For each of 10 crystals of three elements, the following table gives the transverse speed of sound, elastic constant C13 and elastic constant C11 as calculated with PET-OMat-S in UPET.

\begin{tabular}{lrrr}
\hline
crystal & transverse speed of sound (km/s) & C13 (GPa) & C11 (GPa) \\
\hline
Mg5TeSe4 (I-4m2) & 2.092 & 36.0 & 65.7 \\
CoNi2Cu2 (R3m) & 2.911 & 100.0 & 313.8 \\
Zn2TeSe (I-42d) & 2.111 & 38.4 & 67.6 \\
TaMoN2 (P6\_3/mmc) & 4.468 & 180.3 & 628.2 \\
ThNi2Si2 (I4/mmm) & 2.925 & 109.4 & 242.6 \\
Pt2RhIr (P3m1) & 2.050 & 179.3 & 410.5 \\
Li2MgBi (P4/mmm) & 2.216 & 12.3 & 69.1 \\
CrAgS2 (R3m) & 2.360 & 55.9 & 109.7 \\
Hf5Ti3C4 (P3m1) & 2.658 & 65.5 & 288.3 \\
LiAlTe2 (I-42d) & 1.848 & 24.0 & 39.5 \\
\hline
\end{tabular}

At the upper end of the range of elastic constant C11 lies TaMoN2 with 628.2 GPa, and at the lower end LiAlTe2 with 39.5 GPa. There is a general tendency for the elastic constant C11 to be higher where the elastic constant C13 is higher. An exception is Mg5TeSe4: its elastic constant C13 (36.0 GPa) is higher than that of Li2MgBi (12.3 GPa), yet its elastic constant C11, 65.7 GPa, is lower than that of Li2MgBi (69.1 GPa). Splitting the table into the 3 crystals that contain tellurium and the rest gives mean values of elastic constant C11 of 57.6 GPa and 294.6 GPa, respectively.